Computed volume per atom and formation energy for crystals that contain germanium

The table below lists the volume per atom and formation energy of 14 crystals that contain germanium, all calculated with r2SCAN in GPAW 26.7.0.

| crystal | volume per atom (Å³) | formation energy (eV/atom) |
|---|---|---|
| MgGe2B2 (Pnnm) | 15.6 | 0.301 |
| Ge5Sn3 (R3) | 24.9 | 0.205 |
| ZnCu2Ge (Heusler) | 13.4 | 0.128 |
| Si5Ge3 (Cm) | 22.0 | 0.094 |
| SiGeSn2 (P-4m2) | 27.9 | 0.088 |
| Si4GeC3 (Pm) | 12.5 | 0.086 |
| Ge11Sn5 (Pm) | 26.5 | 0.081 |
| ZrSi3Ge3C (P3m1) | 19.9 | −0.041 |
| Os2Ge3 (P-4c2) | 15.4 | −0.072 |
| GeSnTe2 (P4/mmm) | 29.4 | −0.096 |
| CdCu2GeTe4 (I-4) | 28.6 | −0.225 |
| VWSi3Ge (Cm) | 13.5 | −0.247 |
| Ru2SiGe (P3m1) | 13.1 | −0.409 |
| ZrSiGeO6 (P2) | 18.2 | −2.664 |

The highest formation energy in the table belongs to MgGe2B2 (0.301 eV/atom), the lowest to ZrSiGeO6 (−2.664 eV/atom). Between the formation energy and the volume per atom there is no clear relation in this table.